For 12 crystals of space group P-62m, we collect here the minimum optical phonon frequency, mean nearest-neighbour distance and maximum zone-centre phonon frequency without LO shift as obtained from PET-MAD-S 1.6 calculations carried out in UPET.

```
crystal     min. optical phonon at Γ (cm⁻¹)  mean nearest-neighbour distance (Å)  max. phonon at Γ, no LO shift (cm⁻¹)
K5AgSe3                                  34                                2.984                                171.82
ScTa5                                    33                                2.942                                231.34
Ca3Ag3AsP2                               74                                2.785                                259.26
ScIrAs                                   46                                2.596                                268.74
Ti3In3Ir2                                79                                2.764                                334.83
Y3SiF5                                   74                                2.312                                383.95
K5LiSe3                                  36                                2.933                                389.98
W2MoN3                                   30                                2.178                                570.59
Ta3V7C6                                  96                                2.206                                626.77
Ta2WN3                                  145                                2.053                                758.37
K4GeCS6                                  31                                2.338                                903.08
PbBPF10                                 -64                                1.600                               1085.45
```

The mean nearest-neighbour distance ranges from 1.600 Å for PbBPF10 to 2.984 Å for K5AgSe3. A higher maximum zone-centre phonon frequency without LO shift generally goes along with a smaller mean nearest-neighbour distance in this set.

Not every pair follows this pattern. Although K5LiSe3 has a higher maximum zone-centre phonon frequency without LO shift than ScIrAs, 389.98 cm⁻¹ versus 268.74 cm⁻¹, its mean nearest-neighbour distance of 2.933 Å is larger than that of ScIrAs, which is 2.596 Å. Likewise, K4GeCS6 has a higher maximum zone-centre phonon frequency without LO shift than W2MoN3 (903.08 cm⁻¹ and 570.59 cm⁻¹, respectively), but the mean nearest-neighbour distance of K4GeCS6 is larger: 2.338 Å, compared with 2.178 Å for W2MoN3. Consider Y3SiF5 and K5LiSe3: their maximum zone-centre phonon frequencies without LO shift nearly coincide (383.95 cm⁻¹ and 389.98 cm⁻¹), whereas the mean nearest-neighbour distance is 2.312 Å for the former and 2.933 Å for the latter. When reading the phonon frequencies in this table, it helps to recall that a negative value marks an imaginary frequency. This tells us that the structure would not remain stable in this form.